### Results for gallium-doped crystals that contain ruthenium (substitution energy, distance to the site's neighbours, change in volume per atom and density of states near the Fermi level)

I calculated the substitution energy, distance to the site's neighbours, change in volume per atom and density of states near the Fermi level of 7 gallium-doped crystals that contain ruthenium with PBEsol, using VASP 6.6.1, and the values are collected in the table below.

```json
[
  {"crystal": "Al4CuRu", "crystal structure": "I422", "defect": "Ga-doped, cell of 24 atoms", "substitution energy (eV)": 0.197, "mean distance to neighbours (Å)": 2.9678, "change in volume (%)": 0.052, "DOS within 0.4 eV of the Fermi level (states/eV per atom)": 0.49},
  {"crystal": "Al2Ru", "crystal structure": "P4/mmm", "defect": "Ga-doped, cell of 24 atoms", "substitution energy (eV)": 0.212, "mean distance to neighbours (Å)": 2.7622, "change in volume (%)": -0.019, "DOS within 0.4 eV of the Fermi level (states/eV per atom)": 0.37},
  {"crystal": "TiNbAl2Ru4", "crystal structure": "P4/mmm", "defect": "Ga-doped, cell of 32 atoms", "substitution energy (eV)": 0.502, "mean distance to neighbours (Å)": 2.6304, "change in volume (%)": 0.048, "DOS within 0.4 eV of the Fermi level (states/eV per atom)": 0.62},
  {"crystal": "Ru2SiGe", "crystal structure": "P4/mmm", "defect": "Ga-doped, cell of 32 atoms", "substitution energy (eV)": -0.442, "mean distance to neighbours (Å)": 2.6041, "change in volume (%)": -0.090, "DOS within 0.4 eV of the Fermi level (states/eV per atom)": 0.20},
  {"crystal": "AlRu", "crystal structure": "P4/mmm", "defect": "Ga-doped, −2.4% biaxial strain in the (001) plane, cell of 32 atoms", "substitution energy (eV)": 0.613, "mean distance to neighbours (Å)": 2.5526, "change in volume (%)": 0.058, "DOS within 0.4 eV of the Fermi level (states/eV per atom)": 0.70},
  {"crystal": "Co2NiRuSi8", "crystal structure": "P4/mmm", "defect": "Ga-doped, cell of 24 atoms", "substitution energy (eV)": 2.366, "mean distance to neighbours (Å)": 2.5205, "change in volume (%)": 3.931, "DOS within 0.4 eV of the Fermi level (states/eV per atom)": 0.27},
  {"crystal": "RuO2", "crystal structure": "P4_2/mnm", "defect": "Ga-doped, cell of 24 atoms", "substitution energy (eV)": -1.406, "mean distance to neighbours (Å)": 1.9869, "change in volume (%)": -0.066, "DOS within 0.4 eV of the Fermi level (states/eV per atom)": 0.64}
]
```

As far as I can see, substitution energy and change in volume per atom tend to rise together here. One case that goes against this is Ga-doped Al2Ru and Ga-doped Al4CuRu: Ga-doped Al2Ru has the higher substitution energy of the two (0.212 eV against 0.197 eV), yet its change in volume per atom of -0.019 % is smaller than the 0.052 % of Ga-doped Al4CuRu. The spread in substitution energy is set by Ga-doped Co2NiRuSi8, at 2.366 eV, and Ga-doped RuO2, at -1.406 eV. I treated the defects as neutral and took the pure elements as the source and sink of exchanged atoms.